The following density, formation energy and volume per atom values were obtained from MACE 0.3.16 calculations with MACE-MPA-0. The set comprised 16 crystals that contain oxygen. The mean atomic mass column was taken from the formula, not from the calculations.

| crystal | mean atomic mass (u) | density (g/cm³) | formation energy (eV/atom) | volume per atom (Å³) |
|---|---|---|---|---|
| KHf2SbO6 (I-42m) | 61.4 | 7.48 | -2.7323 | 13.63 |
| Si3GeC2S2O2 (P1) | 27.7 | 2.77 | -0.7108 | 16.63 |
| ZrTiO4 (P2_1) | 33.8 | 5.05 | -3.2969 | 11.12 |
| KAlSiO4 (P31c) | 22.6 | 2.49 | -2.9462 | 15.04 |
| RuPbO4 (Cmmm) | 62.0 | 7.83 | -1.0154 | 13.16 |
| SrTaNO2 (I4/mcm) | 62.9 | 7.82 | -2.4831 | 13.36 |
| BaSrTiRuO6 (P4mm) | 47.0 | 6.05 | -2.5769 | 12.90 |
| SrTiAl2O6 (R32) | 28.5 | 4.56 | -2.9289 | 10.40 |
| CsKSnH6O6 (R3) | 26.2 | 3.46 | -1.4779 | 12.56 |
| HfTi3O8 (P2) | 37.5 | 5.65 | -3.3026 | 11.02 |
| Ca2SiCO6 (R32) | 21.6 | 2.65 | -2.6309 | 13.57 |
| SiCO4 (R-3m) | 17.3 | 2.13 | -1.7883 | 13.52 |
| TaNbO5 (Cmcm) | 50.6 | 4.35 | -2.7609 | 19.30 |
| BaCaHf2O6 (I-42m) | 63.0 | 7.48 | -3.4985 | 14.00 |
| HfTi2SiO8 (Pm) | 35.9 | 5.69 | -3.1384 | 10.47 |
| CsNbO3 (cubic perovskite) | 54.8 | 6.23 | -2.3369 | 14.60 |

The highest density in the table belonged to RuPbO4, at 7.83 g/cm³, and the lowest to SiCO4, at 2.13 g/cm³. In most cases, the crystals with the higher density also showed the higher mean atomic mass. The trend did not hold for HfTi2SiO8 compared with TaNbO5. Although HfTi2SiO8 had the higher density (5.69 g/cm³ versus 4.35 g/cm³), its mean atomic mass (35.9 u) was lower than that of TaNbO5 (50.6 u). The lower density of TaNbO5 compared with HfTi2SiO8 came from its volume per atom of 19.30 Å³, against 10.47 Å³. Density equals mean atomic mass divided by volume per atom, so the larger volume outweighed the heavier atoms of TaNbO5. Of the entries, 3 contain carbon. Their mean density was 2.52 g/cm³, against 5.70 g/cm³ for the others.